UPET calculations at the PET-OMat-S level gave the distance to the site's neighbours and change in volume per atom of 12 point defects in crystals that contain titanium shown in the table.

```
crystal	crystal structure	defect	mean distance to neighbours (Å)	change in volume (%)
HfTiO4	Cm	4.17% N	2.00	0.50
La2TiPbO6	R-3	Bi-doped, cell of 40 atoms	2.24	4.51
Ti2CrN3	Immm	25% Bi	2.39	15.56
TiCo	CsCl type	Ni-doped, cell of 32 atoms	2.59	0.02
ZrTiSi2	Pmn2_1	12.5% Ta	2.68	0.04
Ti2Ni	antifluorite	Ag-doped, cell of 24 atoms	2.72	2.75
TiVSi4	P2_1/m	12.5% Zn	2.74	0.95
Ti2NbMoSi4	Pmm2	Hf-doped, cell of 32 atoms	2.79	1.31
Ti2NbAl9	C2/m	Ga-doped, cell of 24 atoms	2.83	0.08
TiSi2	Fddd	Bi-doped, cell of 36 atoms	2.95	4.58
Hf3Ti2N5	R-3m	25% Sn	3.02	10.31
Ti5Nb	P6/mmm	Sc-doped, cell of 36 atoms	3.04	0.79
```

Ti2CrN3 with 25% Bi has the largest change in volume per atom (15.56 %) and Ni-doped TiCo the smallest (0.02 %). A clear trend of the distance to the site's neighbours with the change in volume per atom is not found for these crystals. For Bi-doped La2TiPbO6 and Bi-doped TiSi2, the change in volume per atom is nearly the same (4.51 %, 4.58 %), whereas the distance to the site's neighbours is 2.24 Å for Bi-doped La2TiPbO6 and 2.95 Å for Bi-doped TiSi2.